# Table of mean nearest-neighbour distance and density: crystals that contain chromium

Calculated values of mean nearest-neighbour distance and density are given below for 18 crystals that contain chromium. All calculations used PET-OMat-S and were run in UPET.

| crystal | structure | mean nearest-neighbour distance (Å) | density (g/cm³) |
|---|---|---|---|
| TaCrP8 | C2 | 2.25 | 4.97 |
| MgCr2P2O10 | P1 | 1.64 | 3.37 |
| Cr3MoO8 | Pm | 1.92 | 4.53 |
| Cr4Sn2CN | P-3m1 | 2.21 | 7.55 |
| Cr3Ge | Pm-3n | 2.36 | 7.90 |
| Sr2VCrO6 | P4/mmm | 2.08 | 5.22 |
| YCr5Fe7 | Imm2 | 2.35 | 7.60 |
| Na3CrCl6 | P-31c | 2.50 | 2.21 |
| NbCr3C4 | Pmmm | 2.05 | 6.56 |
| Cr3AlB4 | Pmmm | 1.96 | 5.38 |
| Nb2CrWN4 | Pmm2 | 2.16 | 9.70 |
| CrW3O12 | P4 | 1.84 | 5.99 |
| Cr2GeC | P6_3/mmc | 2.14 | 6.99 |
| HfTiCrN3 | P3m1 | 2.13 | 8.85 |
| TaCrMo2N4 | P-6m2 | 2.14 | 10.13 |
| CrW3N4 | P3m1 | 1.94 | 11.85 |
| CrReO4 | P-43m | 1.84 | 5.70 |
| CrSb | NiAs type | 2.74 | 7.03 |

The largest mean nearest-neighbour distance belongs to CrSb (2.74 Å) and the smallest to MgCr2P2O10 (1.64 Å). In this table there is no clear relationship between mean nearest-neighbour distance and density. Although the mean nearest-neighbour distance of Cr3MoO8 (1.92 Å) is close to that of CrW3N4 (1.94 Å), their densities differ markedly: 4.53 g/cm³ against 11.85 g/cm³.